# Table of minimum direct gaps for crystals that contain oxygen

With PBEsol in Quantum ESPRESSO, the minimum direct gaps were calculated for 14 crystals that contain oxygen, and the table collects the results. The calculations start from structures relaxed earlier with PBE. The mean atomic mass comes from the formula, not from the calculations.

```
crystal    structure  mean atomic mass (u)  minimum direct gap (eV)
Ba4CaO5       I4/mmm                  66.9                      2.2
SrZrO3          P4mm                  45.4                      3.6
Sr2TiSnO6     P4/mmm                  43.8                      2.3
Sr3Hf2O7      I4/mmm                  61.0                      3.9
ScAl3O6           Cm                  22.2                      4.3
ZrTiPb2O6         Cm                  64.9                      2.8
W3MoO12          R-3                  52.5                      0.4
YTaO4          P-4m2                  55.6                      2.8
Hf2SiPbO8      I-4m2                  60.0                      2.0
Mg4HfSiO8       C2/m                  30.8                      3.4
HfSi2GeO8         Pm                  36.3                      1.9
PbTiO3          I4/m                  60.6                      2.4
PbTiO3        I4/mcm                  60.6                      1.6
SiGe3O8         C2/m                  31.2                      1.9
```

The values of minimum direct gap and mean atomic mass in the table appear unrelated. No crystal in the table exceeds the minimum direct gap of ScAl3O6 (4.3 eV), and none falls below that of W3MoO12 (0.4 eV).